Here are 12 crystals of four elements with their band gaps. These values come from HSE06@PBE calculations run in GPAW. The crystal structures were relaxed beforehand with PBEsol, not with the method used for these values. Only the mean atomic mass is not a result of the calculations, since it is just the formula weight divided by the number of atoms.

```
crystal	band gap (eV)	mean atomic mass (u)
RbAu3PBr (P3m1)	0.5	131
Cs2Tl2Br3Cl3 (Fmm2)	0.9	102
AlGa3Sb2As2 (Pm)	1.0	79
Cd8Te6SeS (Cm)	1.2	111
AuSbTe2O8 (P2)	1.6	58
Sr2Ca2Sb2O (Imm2)	1.6	74
Zn2CdSeS2 (I-4m2)	2.4	64
Y2Al3Ga3N8 (Pm)	3.5	36
LuGa2InO6 (P-3m1)	3.7	53
LiInW2O8 (C2/c)	4.9	51
Al3GaB2N6 (P3m1)	5.0	21
MgZnHF3 (Cmcm)	6.9	25
```

There is a general tendency for the mean atomic mass to be lower when the band gap is larger, but it is a tendency, not a strict rule. For Cd8Te6SeS and Cs2Tl2Br3Cl3, the band gap is 1.2 eV and 0.9 eV, and the mean atomic mass is 111 u and 102 u. Here the crystal with the larger band gap has the higher mean atomic mass, against the tendency. Averaged over the 3 crystals that contain antimony, the band gap comes to 1.4 eV, compared with 3.2 eV for the remaining ones. Not every crystal in this list can necessarily be made. Calculations of this kind cannot show that, and some of the entries exist only on paper.